## Formation energy and mean nearest-neighbour distance for a set of crystals that contain titanium

This table collects formation energy and mean nearest-neighbour distance for 9 crystals that contain titanium, each calculated with PBEsol in VASP.

```
crystal             formation energy (eV/atom)  mean nearest-neighbour distance (Å)
BaSrTiNbO6 (F-43m)                       -3.13                                 2.16
ZrHfTiN3 (P2/m)                          -1.94                                 2.19
TiVN2 (P-3m1)                            -1.57                                 2.06
Ti2VCN2 (I4mm)                           -1.39                                 2.06
TiW2CN2 (Amm2)                           -0.67                                 2.15
TiTaWC3 (P3m1)                           -0.53                                 2.17
Ti3SnTe8 (P-4)                           -0.41                                 2.71
Ti2WGe6 (C222)                           -0.37                                 2.63
Ti3Au (Cu3Au type)                       -0.27                                 2.84
```

Crystals with a higher formation energy mostly have a larger mean nearest-neighbour distance as well. The trend does not hold for TiW2CN2 and ZrHfTiN3. Although the formation energy of TiW2CN2 is higher (-0.67 eV/atom versus -1.94 eV/atom), its mean nearest-neighbour distance is smaller (2.15 Å versus 2.19 Å).